### Crystals that contain cadmium compared by formation energy and band gap

Here are 16 crystals that contain cadmium, each with its formation energy and band gap as calculated by PBE. The calculations were run in GPAW.

| crystal | structure | formation energy (eV/atom) | band gap (eV) |
|---|---|---|---|
| Cd3CoSe4 | Amm2 | -0.4266 | 0.230 |
| BeCdTeSe | Pmm2 | -0.4737 | 0.957 |
| LaCdGe | P-6m2 | -0.5554 | 0.000 |
| Cs2CdHgF6 | Fm-3m | -2.2222 | 1.857 |
| InCd2N | Cmcm | 0.4410 | 0.000 |
| GaCd2CuTe4 | Cm | -0.3383 | 0.000 |
| ZnCd2Te2S | P3m1 | -0.4374 | 0.000 |
| ScCd3Ag4 | Im-3m | -0.0746 | 0.000 |
| Al2CdPd | Heusler | -0.1557 | 0.000 |
| Rb2Cd8As3P3 | P2/m | -0.2273 | 0.000 |
| CdPb5Se2S4 | C2/m | -0.5289 | 0.800 |
| Ca2ZnCdO4 | P4/mmm | -1.9810 | 0.000 |
| CdHgSn3Se5 | Cm | -0.3675 | 0.000 |
| Cd2P2O7 | C2/m | -1.8386 | 2.880 |
| K2Cd2SbP | P3m1 | -0.2973 | 0.000 |
| Mg3CdO4 | Cm | -2.1877 | 1.813 |

- The highest formation energy belongs to InCd2N (0.4410 eV/atom), while Cs2CdHgF6 has the lowest (-2.2222 eV/atom).
- On the whole, the formation energy and the band gap move in opposite directions: where the formation energy is higher, the band gap is usually smaller.
- Compare Cd3CoSe4 and Ca2ZnCdO4: the formation energy is higher for Cd3CoSe4 (-0.4266 eV/atom, against -1.9810 eV/atom), while the band gap is larger (0.230 eV, against 0.000 eV).
- The 3 crystals that contain oxygen have a mean formation energy of -2.0024 eV/atom, while the rest average -0.4357 eV/atom.

It is worth keeping in mind that such calculations cannot tell whether every one of these crystals can be produced. Some of them are known only from theory.